Each row gives formation energy, mean nearest-neighbour distance and maximum zone-centre phonon frequency without LO shift for one of 11 crystals of space group Cmmm. The values come from SevenNet-0 calculations in SevenNet.

```
crystal	formation energy (eV/atom)	mean nearest-neighbour distance (Å)	max. phonon at Γ, no LO shift (cm⁻¹)
TiPt2	-0.914	2.71	229
MgZnCl4	-1.492	2.45	299
La4TeSO4	-3.075	2.60	483
Ba3Ti2SnO9	-2.830	2.18	678
FeNi9Pt2	-0.012	2.48	252
TaAlS4	-0.877	2.38	403
SiSn3O8	-1.858	1.93	760
VAlS4	-0.664	2.33	406
BaCa2Ti3O9	-3.118	2.11	794
HfSn3O8	-2.148	2.09	715
NbSbS4	-0.462	2.49	353
```

- Crystals with a higher maximum zone-centre phonon frequency without LO shift mostly have a smaller mean nearest-neighbour distance.
- Compare La4TeSO4 with MgZnCl4. The maximum zone-centre phonon frequency without LO shift is 483 cm⁻¹ for La4TeSO4 and 299 cm⁻¹ for MgZnCl4. The mean nearest-neighbour distance is 2.60 Å for La4TeSO4 and 2.45 Å for MgZnCl4, so La4TeSO4 has the larger mean nearest-neighbour distance despite its higher maximum zone-centre phonon frequency without LO shift.
- TiPt2 has the largest mean nearest-neighbour distance in the table, at 2.71 Å. SiSn3O8 has the smallest, at 1.93 Å.